# Overview of the Poisson's ratio, elastic constant C11 and Young's modulus of crystals that contain nitrogen

The following table contains calculated Poisson's ratio, elastic constant C11 and Young's modulus for 12 crystals that contain nitrogen. The calculations were done with PET-OMat-S in UPET.

| crystal | Poisson's ratio | C11 (GPa) | Young's modulus (GPa) |
|---|---|---|---|
| V5MoN6 (P-6m2) | 0.225 | 652.55 | 580 |
| NbMoN2 (P6_3/mmc) | 0.224 | 572.44 | 550 |
| NbCrW2N4 (P3m1) | 0.260 | 535.53 | 440 |
| Nb2CrN3 (P-6m2) | 0.257 | 490.94 | 396 |
| Hf6TaC4N3 (R3m) | 0.232 | 460.08 | 402 |
| Hf2NbCN2 (I4mm) | 0.258 | 453.05 | 373 |
| ZrN (NiAs type) | 0.249 | 439.76 | 347 |
| ZrHfAlN3 (P3m1) | 0.255 | 427.83 | 355 |
| Y2Sc4GaN7 (R3m) | 0.273 | 340.86 | 245 |
| Cr2W2P3N (P3m1) | 0.255 | 275.26 | 266 |
| Ga3In4N7 (R3m) | 0.282 | 233.69 | 173 |
| Y5Ga2N7 (R3m) | 0.360 | 168.76 | 94 |

V5MoN6 has the highest elastic constant C11 in the table, at 652.55 GPa, while the lowest elastic constant C11, 168.76 GPa, belongs to Y5Ga2N7. As a rule, though with some exceptions, I find a higher Young's modulus for crystals whose elastic constant C11 is higher. The tendency does not hold for Nb2CrN3 and Hf6TaC4N3. The elastic constant C11 of Nb2CrN3 is higher (490.94 GPa, against 460.08 GPa for Hf6TaC4N3). Its Young's modulus is lower (396 GPa, against 402 GPa).